**Status of the minimum direct gap, lattice parameter a and maximum zone-centre phonon frequency without LO shift calculations for crystals of the CsCl type**

Below are the minimum direct gap, lattice parameter a and maximum zone-centre phonon frequency without LO shift for 9 crystals of the CsCl type. I obtained every value from PBE+D3(BJ) calculations run in VASP 6.6.1.

\begin{tabular}{lrrr}
\hline
crystal & minimum direct gap (eV) & a (Å) & max. phonon at Γ, no LO shift (cm⁻¹) \\
\hline
CsF & 6.090 & 3.66 & 78 \\
CsH & 2.710 & 3.79 & 339 \\
KBr & 4.370 & 3.95 & 95 \\
RbAu & 1.557 & 4.07 & 75 \\
RbBr & 4.279 & 4.11 & 77 \\
CsCl & 5.225 & 4.13 & 90 \\
CsAu & 1.529 & 4.25 & 59 \\
CsBr & 4.463 & 4.31 & 67 \\
CsI & 3.967 & 4.57 & 58 \\
\hline
\end{tabular}

Broadly, a crystal with a higher maximum zone-centre phonon frequency without LO shift has a smaller lattice parameter a in these results. The trend does not hold for KBr and CsF. Although the maximum zone-centre phonon frequency without LO shift of KBr is higher (95 cm⁻¹ compared with 78 cm⁻¹), its lattice parameter a of 3.95 Å is larger than the 3.66 Å of CsF. Of the crystals in the table, CsI has the largest lattice parameter a (4.57 Å) and CsF the smallest lattice parameter a (3.66 Å). In the series CsF 3.66 Å, CsCl 4.13 Å, CsBr 4.31 Å, CsI 4.57 Å, only one element changes, moving down a group, and the lattice parameter a rises at each step.